### Point defects in crystals that contain scandium: density of states near the Fermi level, change in volume per atom, substitution energy and distance to the site's neighbours

9 point defects in crystals that contain scandium with their density of states near the Fermi level, change in volume per atom, substitution energy and distance to the site's neighbours, calculated with PBEsol in the unnamed plane-wave code.

| crystal | crystal structure | defect | DOS within 0.4 eV of the Fermi level (states/eV per atom) | change in volume (%) | substitution energy (eV) | mean distance to neighbours (Å) |
|---|---|---|---|---|---|---|
| Sc3GeN2 | P6_3/mmc | C-doped, cell of 36 atoms | 0.224 | 0.831 | 2.85 | 2.235 |
| ScTaC2 | R-3m | B-doped, cell of 28 atoms | 0.194 | 0.785 | 1.14 | 2.302 |
| ScN | rock salt | Cd-doped, cell of 54 atoms | 0.133 | 0.675 | 6.42 | 2.357 |
| Sc7Cl10 | C2/m | P-doped, cell of 34 atoms | 0.593 | 2.438 | 2.65 | 2.449 |
| ScB2 | P6/mmm | Lu-doped, cell of 54 atoms | 0.297 | 0.604 | 0.53 | 2.532 |
| ScPd6Sb | P4/mmm | As-doped, cell of 32 atoms | 0.458 | -0.841 | 0.93 | 2.782 |
| Sc5Ge3 | P6_3/mcm | Ti-doped, cell of 32 atoms | 0.717 | -1.178 | 0.41 | 2.783 |
| ScAl | R-3m | Cd-doped, +4.5% biaxial strain in the (111) plane, cell of 32 atoms | 0.602 | 0.244 | 0.12 | 3.008 |
| Sc3InN | Pm-3m | Ge-doped, cell of 35 atoms | 0.469 | -1.044 | -0.31 | 3.079 |

Distance to the site's neighbours tends to fall as substitution energy rises in this table. For Cd-doped ScN the substitution energy is higher than for C-doped Sc3GeN2 (6.42 eV, 2.85 eV), but the distance to the site's neighbours is larger (2.357 Å, 2.235 Å).

Of all entries, Cd-doped ScN has the highest substitution energy and Ge-doped Sc3InN the lowest substitution energy, with 6.42 eV and -0.31 eV. Crystals that contain nitrogen (3 of them) average 2.99 eV in substitution energy, against 0.96 eV for the others.

The defects are neutral, and their energies refer to atoms exchanged with the pure elements.